# Band gaps in crystals of two elements

I ran PBEsol+D3(BJ) calculations in Quantum ESPRESSO 7.5 for 14 crystals of two elements, and the table collects the resulting band gaps. The geometries were relaxed beforehand, using PBEsol. No calculation lies behind the mean atomic mass. The formula fixes it.

| crystal | band gap (eV) | mean atomic mass (u) |
|---|---|---|
| In2Au (antifluorite) | 0.0 | 142.2 |
| Ag3Au (Cu3Au type) | 0.0 | 130.1 |
| LiAg2 (CdI2 type) | 0.0 | 74.2 |
| LiCu2 (CdI2 type) | 0.0 | 44.7 |
| LiAu2 (CdI2 type) | 0.0 | 133.6 |
| InSe (Pnnm) | 0.3 | 96.9 |
| ZnO (wurtzite) | 0.7 | 40.7 |
| Cs2O (Pnnm) | 1.0 | 93.9 |
| GaP (zinc blende) | 1.5 | 50.3 |
| Na2Se (antifluorite) | 2.0 | 41.7 |
| Na2S (antifluorite) | 2.4 | 26.0 |
| GeO2 (P4_12_12) | 3.2 | 34.9 |
| AlN (wurtzite) | 4.1 | 20.5 |
| SiO2 (C222_1) | 5.6 | 20.0 |

If I separate the 3 crystals that contain gold from the others, their mean band gap comes to 0.0 eV, compared with 1.9 eV. Crystals with a larger band gap mostly turn out to have a lower mean atomic mass. The tendency does not hold for InSe compared with LiCu2. Although the band gap of InSe is larger (0.3 eV against 0.0 eV), its mean atomic mass, 96.9 u, is higher than the 44.7 u of LiCu2.

With PBEsol+D3(BJ), calculated band gaps usually come out smaller than the measured values.